For 7 crystals that contain lithium, the table reports mean nearest-neighbour distance and band gap as obtained from calculations with r2SCAN-L. These calculations were carried out in VASP. The mean atomic mass is not a calculated result. It follows directly from the chemical formula.

```
crystal      structure  mean nearest-neighbour distance (Å)  mean atomic mass (u)  band gap (eV)
SrLiO2          P4/mmm                                2.120                  31.6            0.0
Li3BiO4          I-42m                                1.963                  36.7            1.5
Li3VO4           I-42m                                1.812                  17.0            4.0
LiAlC2O6           R-3                                1.441                  15.4            4.9
Li3NbO4          I-42m                                1.900                  22.2            5.4
Li2O      antifluorite                                1.974                  10.0            5.4
Li3PO4           I-42m                                1.699                  14.5            6.4
```

Crystals with a larger band gap tend to have a lower mean atomic mass. Li3NbO4 runs against this tendency when compared with LiAlC2O6. Its band gap is larger, with 5.4 eV as opposed to 4.9 eV. Its mean atomic mass, however, is higher, with 22.2 u as opposed to 15.4 u. Li3PO4 shows the largest band gap in the table, with 6.4 eV. SrLiO2 lies at the other end, with 0.0 eV.